### Values of Fermi velocity and density of states near the Fermi level in crystals of space group I4/mmm

The table lists the Fermi velocity and density of states near the Fermi level of 6 crystals of space group I4/mmm, calculated with LDA (VWN)+SOC in FLEUR. Before these calculations, all structures were relaxed with PBEsol. No calculation is involved in the mean atomic mass. It is fixed by the formula.

| crystal | mean Fermi velocity (×10⁵ m/s) | DOS within 0.2 eV of the Fermi level (states/eV per atom) | mean atomic mass (u) |
|---|---|---|---|
| Al2Mo | 3.027 | 0.9 | 50.0 |
| Au2Pd | 8.737 | 0.3 | 166.8 |
| InAu2 | 10.948 | 0.3 | 169.6 |
| AgAu2 | 11.487 | 0.3 | 167.3 |
| Al2Cu | 11.572 | 0.4 | 39.2 |
| In | 14.524 | 0.5 | 114.8 |

Crystals that contain gold, 3 in total, average 0.3 states/eV per atom in density of states near the Fermi level. The remaining crystals average 0.6 states/eV per atom. Crystals with a higher mean atomic mass tend to have a lower density of states near the Fermi level. The trend does not hold for Al2Mo compared with Al2Cu. With a mean atomic mass of 50.0 u against 39.2 u, Al2Mo still has the higher density of states near the Fermi level, 0.9 states/eV per atom against 0.4 states/eV per atom.